### Crystals of space group P-3m1: formation energy, bulk modulus, maximum zone-centre phonon frequency without LO shift and minimum optical phonon frequency

Listed here are 12 crystals of space group P-3m1 with their formation energy, bulk modulus, maximum zone-centre phonon frequency without LO shift and minimum optical phonon frequency. The values come from calculations with LDA, run in SIESTA 5.4.2.

```
crystal,formation energy (eV/atom),bulk modulus (GPa),"max. phonon at Γ, no LO shift (cm⁻¹)",min. optical phonon at Γ (cm⁻¹)
Ge3SeS2,-0.377,74,263,-71
GeSn2Te2Se,-0.300,57,164,-47
ReSeS,-0.392,63,384,26
Pt2Bi2Te5,-0.158,70,165,31
PtSnTe4,-0.226,65,169,39
ZrTiS4,-1.674,46,370,43
PtSnS4,-0.643,59,349,44
Ni2RuGe6,-0.134,135,232,53
PtSb2,-0.261,88,156,116
HfMoN2,-1.525,330,600,160
ZrMoN2,-1.471,316,588,182
TiMoN2,-1.668,359,643,241
```

Between ZrTiS4, at 46 GPa, and TiMoN2, at 359 GPa, lie all other bulk moduli of the table. In most cases, a crystal whose minimum optical phonon frequency is higher also has a higher bulk modulus. Against the trend, ZrTiS4 combines a higher minimum optical phonon frequency than Ge3SeS2 (43 cm⁻¹ versus -71 cm⁻¹) with a lower bulk modulus (46 GPa versus 74 GPa). Among the 3 crystals that contain molybdenum, the bulk modulus averages 335 GPa. The remaining crystals average 73 GPa. Imaginary phonon frequencies appear in the table with a negative sign. If one is present, the structure is not stable in the form shown.